**A table of effective electron mass, minimum direct gap and mean nearest-neighbour distance for crystals of space group R-3 that contain oxygen**

We calculated the effective electron mass, minimum direct gap and mean nearest-neighbour distance for 11 crystals of space group R-3 that contain oxygen, using PBEsol in Quantum ESPRESSO, and collected the results in the table that follows. Unlike the other columns, the mean atomic mass follows from the formula alone.

```
crystal    electron mass (mₑ)  mean atomic mass (u)  minimum direct gap (eV)  mean nearest-neighbour distance (Å)
CaZnC2O6                1.014                 22.55                     4.99                                 1.48
CsAlC2O6                1.528                 27.99                     4.87                                 1.52
MgSiO3                  0.394                 20.08                     6.16                                 1.82
Li2VSbO6                1.196                 28.26                     2.00                                 1.90
ZnGeO3                  0.233                 37.20                     2.56                                 1.90
ScAlO3                  3.685                 23.99                     4.63                                 1.92
La2AlGaO6               1.333                 47.05                     4.37                                 2.02
In6WO12                 0.243                 56.04                     2.15                                 2.02
La2AlInO6               0.677                 51.56                     4.33                                 2.03
ZnSnO3                  0.189                 46.42                     1.52                                 2.03
NaBiO3                  0.355                 55.99                     1.35                                 2.16
```

If you run down the column, NaBiO3 has the largest mean nearest-neighbour distance at 2.16 Å, and CaZnC2O6 has the smallest at 1.48 Å. The mean nearest-neighbour distance and the mean atomic mass go the same way on the whole, in that the larger the one, the higher the other, as a rule rather than without fail. The tendency does not hold for every pair. La2AlInO6 has the larger mean nearest-neighbour distance (2.03 Å against 2.02 Å for In6WO12), yet its mean atomic mass of 51.56 u is lower than that of In6WO12, at 56.04 u.

Keep in mind that the calculations say nothing about whether each crystal can be made, and some of these exist only on paper.